# Computed density of states near the Fermi level and degree of spin polarisation near the Fermi level for crystals of space group P-6m2

The following table holds density of states near the Fermi level and degree of spin polarisation near the Fermi level of 9 crystals of space group P-6m2, as computed with r2SCAN+rVV10 in VASP. Before these calculations, another method, PBE, relaxes the crystal structures. The column of mean atomic mass comes from the chemical formula alone.

| crystal | DOS within 0.2 eV of the Fermi level (states/eV per atom) | degree of spin polarisation (%) | mean atomic mass (u) |
|---|---|---|---|
| Cr2AsP | 0.53 | 42 | 52.47 |
| Cr2SbP | 0.40 | 16 | 64.18 |
| Cr6GaBi | 0.85 | 47 | 73.83 |
| Mn6GaBi | 0.70 | 26 | 76.04 |
| GaFe6Bi | 0.53 | 38 | 76.72 |
| Co6WMo | 0.64 | 21 | 79.17 |
| Ru4SiGe | 0.89 | 48 | 84.17 |
| Cr2BiP | 0.47 | 13 | 85.99 |
| Fe2BiP | 0.87 | 41 | 87.91 |

We see a general tendency for a higher density of states near the Fermi level to go with a higher degree of spin polarisation near the Fermi level. Not every pair follows the pattern. For Mn6GaBi and Cr2AsP, the densities of states near the Fermi level are 0.70 states/eV per atom and 0.53 states/eV per atom, so Mn6GaBi has the higher density of states near the Fermi level, yet the degrees of spin polarisation near the Fermi level are 26 % and 42 %, and the degree of spin polarisation near the Fermi level of Mn6GaBi is the lower one.